Below are 11 crystals that contain oxygen with their band gap and formation energy. All values were calculated with PBE using VASP.

| crystal | band gap (eV) | formation energy (eV/atom) |
|---|---|---|
| Y2O3 (P-3m1) | 4.2 | -3.543 |
| Y2HfSiO7 (Cm) | 4.7 | -3.377 |
| YCrO3 (Pnma) | 1.2 | -2.824 |
| BaSrHf6O12 (R3m) | 0.0 | -2.822 |
| HfPbO3 (Pnma) | 2.7 | -2.584 |
| ZrGeO4 (P2/c) | 3.3 | -2.434 |
| La2PdSiO6 (P4/mmm) | 0.0 | -2.383 |
| Li2NbOsO6 (R3) | 0.0 | -1.931 |
| Cr3MoO12 (P4) | 0.0 | -1.596 |
| MnFeCuO4 (Imma) | 0.0 | -1.253 |
| LiAlPb2O6 (P4/mmm) | 0.0 | -0.659 |

- On the whole, a higher formation energy goes along with a smaller band gap in this table.
- ZrGeO4 and YCrO3 go against the trend. With -2.434 eV/atom against -2.824 eV/atom, ZrGeO4 has the higher formation energy, yet its band gap of 3.3 eV is larger than the 1.2 eV of YCrO3.
- The formation energy ranges from -3.543 eV/atom for Y2O3 up to -0.659 eV/atom for LiAlPb2O6.
- For the 3 crystals that contain yttrium, the mean formation energy comes to -3.248 eV/atom. The remaining crystals average -1.958 eV/atom.